**Films that contain antimony: surface energy, band gap, electron affinity and ionisation energy**

This table covers 13 films that contain antimony. The columns give surface energy, band gap, electron affinity and ionisation energy, calculated with PBE in Quantum ESPRESSO.

| crystal | crystal structure | film | surface energy (J/m²) | band gap (eV) | electron affinity (eV) | ionisation energy (eV) |
|---|---|---|---|---|---|---|
| BiSb(010) | P2_1/m | 6.7 Å | 0.4 | 0.23 | 4.284 | 4.51 |
| GeSnSb2Te5(010) | Cm | 12.4 Å | 0.1 | 0.53 | 4.021 | 4.55 |
| In5Sb3As2(100) | I-4m2 | 9.2 Å | 0.4 | 0.57 | 4.053 | 4.62 |
| Al2Ga3Sb5(100) | I-4m2 | 8.8 Å | 0.5 | 0.59 | 4.082 | 4.67 |
| GaIn4Sb3As2(11-20) | R3m | 9.0 Å | 0.3 | 0.66 | 4.032 | 4.69 |
| CoSbS(001) | P2_13 | 11.7 Å | 0.8 | 0.17 | 4.540 | 4.71 |
| AlGa2SbP2(100) | I-4m2 | 4.1 Å | 0.5 | 0.94 | 3.778 | 4.72 |
| InB2Sb3(100) | Imm2 | 3.9 Å | 0.4 | 0.97 | 3.819 | 4.78 |
| In4SbAsP2(010) | Cm | 6.6 Å | 0.5 | 0.56 | 4.405 | 4.96 |
| Sb2Te2S(010) | C2/m | 4.1 Å | 0.1 | 1.49 | 3.661 | 5.15 |
| GaInSbAs(11-20) | P3m1 | 4.4 Å | 0.3 | 1.56 | 3.632 | 5.19 |
| Al4SbAs3(010) | Cm | 8.3 Å | 0.6 | 1.03 | 4.166 | 5.20 |
| CsSbF6(11-20) | R-3 | 8.2 Å | 0.1 | 5.16 | 4.362 | 9.53 |

The ionisation energy is highest for CsSbF6(11-20) (9.53 eV) and lowest for BiSb(010) (4.51 eV). Where the ionisation energy is higher, the band gap is mostly larger too.

Compare CoSbS(001) and In5Sb3As2(100). For CoSbS(001), the ionisation energy is 4.71 eV, for In5Sb3As2(100) it is 4.62 eV. So the ionisation energy of CoSbS(001) is higher. But the band gap of CoSbS(001), 0.17 eV, is smaller than that of In5Sb3As2(100), 0.57 eV. A further exception follows. In4SbAsP2(010) has a higher ionisation energy than GaIn4Sb3As2(11-20) (4.96 eV against 4.69 eV). Its band gap is smaller (0.56 eV against 0.66 eV).